For 7 crystals of space group P2/m that contain silver, the mean nearest-neighbour distance and lattice parameter c given below were obtained from PBE calculations carried out in CP2K.

| crystal | mean nearest-neighbour distance (Å) | c (Å) |
|---|---|---|
| Al5Ag | 2.8026 | 7.164 |
| GaInAg2O4 | 2.0779 | 6.602 |
| Cu7AgO4 | 1.8927 | 6.601 |
| NiAgSe2S2 | 2.3414 | 6.014 |
| AgAuPt2 | 2.8285 | 5.039 |
| Al2CuAg | 2.7077 | 4.928 |
| AlCu2Ag | 2.6959 | 4.633 |

With 7.164 Å, Al5Ag has the largest lattice parameter c of all entries, whereas the lattice parameter c of AlCu2Ag, 4.633 Å, is the smallest. Within this set, the mean nearest-neighbour distance gives no useful indication of the lattice parameter c. Although the mean nearest-neighbour distance of Al5Ag, 2.8026 Å, is almost equal to that of AgAuPt2, 2.8285 Å, their lattice parameters c differ clearly, at 7.164 Å and 5.039 Å.